## Calculated ionisation energy, electron affinity and band gap of sheets that contain chlorine

The table below lists the ionisation energy, electron affinity and band gap of 13 sheets that contain chlorine, calculated with r2SCAN in VASP. The geometries used here were obtained from an earlier relaxation with PBE.

| crystal | ionisation energy (eV) | electron affinity (eV) | band gap (eV) |
|---|---|---|---|
| ScCl3 | 8.593 | 4.18 | 4.411 |
| CaCdCl4 | 8.450 | 3.74 | 4.706 |
| LiInCl4 | 8.431 | 4.39 | 4.043 |
| MgCdCl4 | 8.351 | 3.50 | 4.853 |
| LiScCl4 | 8.266 | 4.68 | 3.582 |
| Zn2CdHgCl8 | 7.929 | 4.81 | 3.123 |
| PbCl2 | 7.678 | 4.18 | 3.496 |
| CrCl3 | 7.653 | 5.00 | 2.653 |
| Hg2Br3Cl | 7.646 | 4.34 | 3.303 |
| PbBrCl | 7.477 | 4.17 | 3.309 |
| CdSnCl4 | 7.049 | 3.67 | 3.380 |
| CoCl2 | 6.969 | 5.42 | 1.552 |
| MnCl3 | 6.779 | 6.38 | 0.402 |

Sorting the table by ionisation energy shows the band gap generally increasing as well, with some exceptions. Zn2CdHgCl8 and CdSnCl4 go against this tendency. Zn2CdHgCl8 has the higher ionisation energy (7.929 eV against 7.049 eV), yet its band gap is smaller (3.123 eV against 3.380 eV). At 4.853 eV, the band gap of MgCdCl4 is the largest in the set. At the other end, MnCl3 has a band gap of 0.402 eV.